Survey of band gaps across crystals that contain arsenic

The band gaps tabulated here were calculated for 10 crystals that contain arsenic. The calculations used TPSS and were run in VASP 6.6.1. The crystal structures were relaxed beforehand with PBEsol, a different method from the one used for the values here. The mean atomic mass is not a calculated result but follows directly from the chemical formula.

| crystal | band gap (eV) | mean atomic mass (u) |
|---|---|---|
| WSbAs3 (R-3c) | 0.000 | 106.1 |
| GaInSbAs (R3m) | 0.000 | 95.3 |
| In7SbAs5P (R3m) | 0.000 | 95.1 |
| In2AsP (Cm) | 0.215 | 83.9 |
| Ga3InSbAs3 (Amm2) | 0.000 | 83.8 |
| Ga7SbAs5P (R3m) | 0.000 | 72.5 |
| Al4GaAs5 (R3m) | 1.433 | 55.2 |
| Al7SbAs5P (R3m) | 0.418 | 51.2 |
| Ca4As2O (I4/mmm) | 1.228 | 46.6 |
| KNaMg2As2 (P4mm) | 1.208 | 43.4 |

There is a general tendency for the mean atomic mass to be lower where the band gap is larger, although the pattern is not strict. An exception is In2AsP compared with Ga7SbAs5P: although the band gap of In2AsP is larger (0.215 eV against 0.000 eV), its mean atomic mass is higher (83.9 u against 72.5 u). If the table is divided according to whether the crystals contain antimony, the 6 that do have a mean band gap of 0.070 eV and the rest 1.021 eV.